The table lists 11 sheets that contain sulfur with their band gap and energy above the bulk. All values come from LDA calculations run in GPAW 26.7.0.

```
crystal           form  band gap (eV)  energy above the bulk (J/m²)
VS2           3 layers            0.0                         0.308
TaTeS         2 layers            0.0                         0.283
ZnIn2S4   single layer            0.0                         0.446
Ge2Sb2S5      2 layers            0.2                         0.194
HfSeS         3 layers            0.4                         0.206
HfS2          4 layers            0.8                         0.208
WS2           5 layers            0.9                         0.199
CeZrS2O2  single layer            0.9                         0.172
SnS2          3 layers            1.2                         0.168
WTeS      single layer            1.4                         0.280
GaInS2        2 layers            1.5                         0.163
```

In the table, ZnIn2S4 has the highest energy above the bulk. That value is 0.446 J/m². At the other end sits GaInS2, with 0.163 J/m². Now compare the band gap with the energy above the bulk. Crystals whose band gap is larger mostly have a lower energy above the bulk. This is a tendency, not a strict rule. WTeS and Ge2Sb2S5 break the pattern. The band gap of WTeS is larger: 1.4 eV against 0.2 eV. But its energy above the bulk is higher: 0.280 J/m² against 0.194 J/m².